The table below lists defect formation energy and maximum shift of a host atom for 12 point defects in crystals that contain molybdenum, all calculated with MACE-MPA-0+D3(BJ) in MACE.

| crystal | crystal structure | defect | defect formation energy (eV) | max. shift of a host atom (Å) |
|---|---|---|---|---|
| WMo3Te2Se3S3 | Pm | S-on-Se antisite (site 3 of 3), cell of 24 atoms | −0.37 | 0.045 |
| WMoS4 | P-6m2 | W-on-Mo antisite, cell of 24 atoms | 0.10 | 0.011 |
| Mo2TeSe2S | P3m1 | Te-on-S antisite, +1.6% biaxial strain in the (0001) plane, cell of 24 atoms | 0.88 | 0.101 |
| WMo3S8 | Pmm2 | W interstitial, cell of 25 atoms | 1.37 | 0.960 |
| WMoSe3S | Cm | Mo interstitial, cell of 25 atoms | 1.90 | 1.018 |
| Mo2SeS3 | P-3m1 | Mo interstitial, cell of 37 atoms | 2.02 | 1.475 |
| WMo3Se8 | Pmm2 | Se vacancy (site 1 of 4), cell of 23 atoms | 2.92 | 0.043 |
| W2Mo2Se7S | P3m1 | Se vacancy (site 1 of 7), cell of 35 atoms | 3.00 | 0.041 |
| Mo4TeSe7 | P3m1 | Se vacancy (site 3 of 7), cell of 47 atoms | 3.04 | 0.042 |
| Mo4SeS7 | Cm | S vacancy (site 4 of 7), cell of 23 atoms | 3.11 | 0.058 |
| WMoSeS3 | P3m1 | S vacancy (site 2 of 6), cell of 35 atoms | 3.60 | 0.047 |
| Mo4Se7S | P3m1 | Se-on-Mo antisite (site 1 of 4), cell of 36 atoms | 4.17 | 0.219 |

There is no obvious pattern linking the defect formation energy to the maximum shift of a host atom in these results. The maximum shift of a host atom runs from 0.011 Å for the W-on-Mo antisite in WMoS4 up to 1.475 Å for the Mo interstitial in Mo2SeS3. The defect energies assume atoms are exchanged with the pure elements, and the defects carry no charge.